Crystals that contain nickel compared by elastic constant C12 and density

Listed below are 10 crystals that contain nickel with their elastic constant C12 and density, each worked out in the unnamed plane-wave code with r2SCAN.

```
crystal	structure	C12 (GPa)	density (g/cm³)
Ni2Ir7	P-31m	228	19.96
TaNi3	I4/mmm	218	12.35
Al3NiPtIr	P4mm	153	11.05
Ni3Pd	Cu3Au type	163	9.99
NiGe	CsCl type	142	8.62
HfNiO3	R-3	175	8.43
NiSe	NiAs type	125	7.52
Al2CoNi	Heusler	121	6.09
Ti6AlNi	Pm-3	87	4.93
KNiF3	cubic perovskite	49	3.99
```

The elastic constant C12 ranges from 49 GPa for KNiF3 up to 228 GPa for Ni2Ir7. A higher density mostly goes with a higher elastic constant C12 here, although the trend is not strict. Not every crystal fits, though. Al3NiPtIr has a higher density than HfNiO3 (11.05 g/cm³ against 8.43 g/cm³), yet a lower elastic constant C12 (153 GPa against 175 GPa).